Calculated band gaps of crystals that contain oxygen

For 13 crystals that contain oxygen, we collect here the band gaps as calculated with revPBE using SIESTA. All calculations start from structures that had already been relaxed with PBE. The mean atomic mass is not a calculated result but follows directly from the chemical formula.

| crystal | structure | mean atomic mass (u) | band gap (eV) |
|---|---|---|---|
| LiAlO2 | R-3m | 16 | 6.253 |
| Al2O3 | R-3c | 20 | 5.778 |
| Al2O3 | R3m | 20 | 4.141 |
| SiGeO4 | Cmmm | 27 | 2.580 |
| SiGeO4 | I-4 | 27 | 4.560 |
| Na2TiMoO6 | P4/mmm | 29 | 0.000 |
| ZrTi2VO8 | Cmm2 | 30 | 0.000 |
| LaScAl2O6 | P-3m1 | 33 | 3.550 |
| HfTi2VO8 | Cmm2 | 38 | 0.000 |
| La2Ti2O7 | Fd-3m | 44 | 2.839 |
| Ba2MnCrO6 | P4/mmm | 48 | 0.000 |
| NiWO4 | P2/c | 51 | 0.598 |
| Ba2CaOsO6 | Fm-3m | 60 | 0.000 |

The mean atomic mass and the band gap tend to run counter to each other, with a higher mean atomic mass generally accompanied by a smaller band gap. Still, there are departures from the trend, such as La2Ti2O7 and Na2TiMoO6. Here La2Ti2O7 has the higher mean atomic mass, at 44 u against 29 u, while its band gap is larger, at 2.839 eV against 0.000 eV. The 4 crystals that contain aluminium have a mean band gap of 4.931 eV, compared with 1.175 eV for the rest.